# Computed substitution energy and maximum gap near the Fermi level for point defects in crystals that contain oxygen

The table collects the calculated substitution energy and maximum gap near the Fermi level of 10 point defects in crystals that contain oxygen, obtained with PBEsol as implemented in GPAW 26.7.0.

| crystal | crystal structure | defect | substitution energy (eV) | max. gap near the Fermi level (eV) |
|---|---|---|---|---|
| SrTiO3 | I4/mcm | Ni-doped, cell of 40 atoms | 8.025 | 0.533 |
| W3MoO12 | Pmm2 | Nb-doped, cell of 32 atoms | -0.006 | 0.600 |
| ZnO | P4_2/mnm | F-doped, cell of 32 atoms | 0.046 | 0.628 |
| Au2O3 | Fdd2 | N-doped, cell of 30 atoms | 2.978 | 0.853 |
| HfO2 | I4_1/amd | Pd-doped, −0.5% biaxial strain in the (001) plane, cell of 30 atoms | 10.694 | 2.065 |
| ZrTiPb2O6 | P4mm | Al-doped, cell of 30 atoms | -0.693 | 2.315 |
| KBrO4 | I4_1/a | Na-doped, cell of 24 atoms | 0.655 | 3.146 |
| La2O3 | C2/m | F-doped, −1% biaxial strain in the (11-20) plane, cell of 30 atoms | 0.640 | 3.425 |
| Ba2Zr7O16 | R-3 | Ta-doped, cell of 25 atoms | 2.536 | 3.653 |
| NaScO2 | R-3m | Sr-doped, +4.5% biaxial strain in the (0001) plane, cell of 28 atoms | 0.092 | 3.871 |

The highest substitution energy in the table is found for Pd-doped HfO2 (10.694 eV), and the lowest substitution energy for Al-doped ZrTiPb2O6 (-0.693 eV). Within this set, the substitution energy cannot be inferred from the maximum gap near the Fermi level, as no clear trend connects the two. Neutral defects are assumed throughout, and atoms added or removed are taken from or given to the pure elements.